For 9 crystals that contain niobium, the table gives formation energy, density and mean nearest-neighbour distance as calculated with PBE in GPAW 26.7.0. The mean atomic mass needs no calculation beyond the formula. PBE usually gives volumes slightly larger than measured, and so densities slightly too low.

| crystal | mean atomic mass (u) | formation energy (eV/atom) | density (g/cm³) | mean nearest-neighbour distance (Å) |
|---|---|---|---|---|
| TaNbMo2 (P2/m) | 116.44 | -0.09 | 11.492 | 2.77 |
| TaNbAsP (Pmm2) | 94.94 | -0.80 | 9.389 | 2.56 |
| NbNi6Mo (P-6m2) | 67.63 | -0.18 | 9.251 | 2.53 |
| Nb3Ag (Cmmm) | 96.65 | 0.06 | 8.970 | 2.79 |
| HfNbSi (P3m1) | 99.83 | -0.15 | 8.634 | 2.58 |
| Nb4CoP (P4/mcc) | 76.92 | -0.48 | 8.143 | 2.57 |
| BaSrNb2O6 (P4/mmm) | 50.68 | -2.84 | 6.160 | 2.20 |
| NbVSi (P3m1) | 57.31 | 0.04 | 5.915 | 2.49 |
| Ti2NbVSi8 (C222) | 38.69 | -0.53 | 4.589 | 2.52 |

Mean atomic mass and density tend to rise together, with a higher mean atomic mass mostly paired with a higher density. Against this tendency, HfNbSi has a higher mean atomic mass than TaNbAsP (99.83 u against 94.94 u) and yet a lower density (8.634 g/cm³ against 9.389 g/cm³).

Density equals mean atomic mass divided by volume per atom. The atoms of HfNbSi are heavier than those of TaNbAsP, but the volume per atom is larger still (19.199 Å³ against 16.790 Å³), so HfNbSi is less dense. Averaged over the 3 crystals that contain silicon, the density is 6.379 g/cm³, against 8.901 g/cm³ for the others.